**Calculated shear modulus and formation energy for crystals that contain zirconium**

For 15 crystals that contain zirconium, the table gives the shear modulus and formation energy as calculated with SevenNet-0 in SevenNet. Such calculations say nothing about whether each crystal can be made. Some of the crystals listed exist only on paper.

| crystal | structure | shear modulus (GPa) | formation energy (eV/atom) |
|---|---|---|---|
| Lu3ZrS4 | Pm-3m | 19.42 | -1.74 |
| ZrHf4Al3 | P-6m2 | 24.11 | -0.25 |
| ZrFe2 | cubic Laves | 53.84 | -0.34 |
| Zr3MoN4 | P-6m2 | 78.59 | -1.27 |
| Zr2SiGeO8 | I-4m2 | 81.24 | -2.81 |
| Zr4CN | P2/c | 49.07 | -0.92 |
| YZr3HfAlN2 | P3m1 | 41.61 | -1.03 |
| ZrTiNb2Si4 | Pm | 57.16 | -0.76 |
| MgZrCdGeO6 | R3 | 74.89 | -2.24 |
| ZrHfSiGeO8 | Pmmm | 95.89 | -2.61 |
| Zr2VCN2 | P-3m1 | 53.72 | -1.14 |
| ZrHf3Mn8 | P3m1 | 26.20 | -0.26 |
| Zr6ZnCo | Pm-3 | 16.01 | -0.02 |
| Zr2Hf2Si3GeO16 | P-4m2 | 89.62 | -3.02 |
| ZrTiInN | P-6m2 | 43.42 | -1.10 |

The formation energy and the shear modulus mostly move in opposite directions in this table. The tendency fails for ZrFe2 against Lu3ZrS4: the formation energy of ZrFe2 is higher (-0.34 eV/atom versus -1.74 eV/atom), and still its shear modulus is higher (53.84 GPa versus 19.42 GPa). We find the highest formation energy for Zr6ZnCo, at -0.02 eV/atom, and the lowest formation energy for Zr2Hf2Si3GeO16, at -3.02 eV/atom.